# Point defects in crystals that contain nitrogen: maximum atomic spin moment and maximum gap near the Fermi level

The following table gives the maximum atomic spin moment and maximum gap near the Fermi level of 13 point defects in crystals that contain nitrogen. The values are results of SCAN calculations carried out in VASP 6.6.1. Before these calculations, all structures were relaxed with PBE.

```
crystal	crystal structure	defect	max. spin moment of an atom (μB)	max. gap near the Fermi level (eV)
Si2GeN4	Cc	Si vacancy (site 1 of 2), cell of 27 atoms	0.541	2.08
AlN	P6_3/mmc	N interstitial, cell of 49 atoms	0.286	2.54
ScAlGa2N4	R3m	Ga vacancy (site 2 of 2), +0.8% biaxial strain in the (0001) plane, cell of 31 atoms	0.381	1.28
Sc3In2N5	C2/m	16.7% Ti	0.631	1.47
YScAlN3	Pm	Al vacancy (6-fold site), cell of 23 atoms	0.440	0.48
AlBN2	P-4m2	Al vacancy, cell of 31 atoms	0.493	2.01
Si2N2O	Cmc2_1	Ge-doped, cell of 40 atoms	0.359	2.71
AlGa5N6	P31m	Al interstitial, cell of 37 atoms	0.205	1.06
SrMg2N2	P-3m1	C-doped, cell of 30 atoms	0.325	1.60
Si3N4	I-43d	Si vacancy, cell of 27 atoms	0.519	3.33
ScAlN2	P3m1	Ge-doped, cell of 36 atoms	0.290	1.29
Al3InN4	P-43m	N vacancy, cell of 31 atoms	0.059	2.68
Si3Ge3N8	C2	B-doped, cell of 28 atoms	0.093	3.14
```

The largest maximum gap near the Fermi level belongs to the Si vacancy in Si3N4 (3.33 eV) and the smallest to the Al vacancy in YScAlN3 (0.48 eV). No clear relation between the maximum gap near the Fermi level and the maximum atomic spin moment appears in this table. For the 4 crystals that contain scandium, the mean maximum gap near the Fermi level comes to 1.13 eV. The remaining crystals average 2.35 eV. Similar values of maximum gap near the Fermi level need not imply similar values of maximum atomic spin moment: Ge-doped Si2N2O and the N vacancy in Al3InN4 have 2.71 eV and 2.68 eV, but 0.359 μB and 0.059 μB.